# Computed formation energy and volume per atom of crystals of space group C222 that contain selenium

For 17 crystals of space group C222 that contain selenium, we calculated the formation energy and volume per atom with PET-OMat-S in UPET 0.3.1, and the results are collected below. No calculation is needed for the mean atomic mass, which is fixed by the chemical formula.

\begin{tabular}{lrrr}
\hline
crystal & formation energy (eV/atom) & volume per atom (Å³) & mean atomic mass (u) \\
\hline
Mg3Te2Se & -0.89 & 28.1 & 68 \\
MgZn4CdSe2S4 & -0.84 & 22.8 & 57 \\
Sc3Ge2SbTe4Se4 & -0.74 & 27.7 & 88 \\
Al4Cu2AsPSe4 & -0.59 & 22.1 & 55 \\
MgZnCd3Te4Se & -0.57 & 33.2 & 102 \\
ZnCdHgSe3 & -0.49 & 28.0 & 103 \\
ZnBeCd3Te4Se & -0.46 & 30.6 & 100 \\
ZnCd3HgTe4Se & -0.43 & 33.7 & 119 \\
ZnCd3PbTe4Se & -0.41 & 35.8 & 120 \\
Cd3Te2Se & -0.41 & 30.3 & 112 \\
Zn3Te2Se & -0.39 & 24.8 & 88 \\
ScGe2Sb3Se8 & -0.38 & 26.1 & 85 \\
ScGe2Sb3Te4Se4 & -0.28 & 29.3 & 99 \\
InGe2Sb3Se8 & -0.19 & 26.4 & 90 \\
Fe2SeS & -0.17 & 17.9 & 56 \\
GaGe2Sb3Se8 & -0.17 & 25.6 & 87 \\
Hg5TeSe2S2 & -0.15 & 30.4 & 135 \\
\hline
\end{tabular}

ZnCd3PbTe4Se has the largest volume per atom in the table, at 35.8 Å³, while Fe2SeS has the smallest volume per atom, at 17.9 Å³. There is a general tendency here: where the mean atomic mass is higher, the volume per atom is usually larger as well. One exception is Zn3Te2Se against Mg3Te2Se: Zn3Te2Se has the higher mean atomic mass (88 u against 68 u), yet its volume per atom is smaller, at 24.8 Å³ compared with 28.1 Å³.

Whether all of these crystals can be made is not something these calculations show. Some of them have only ever been modelled.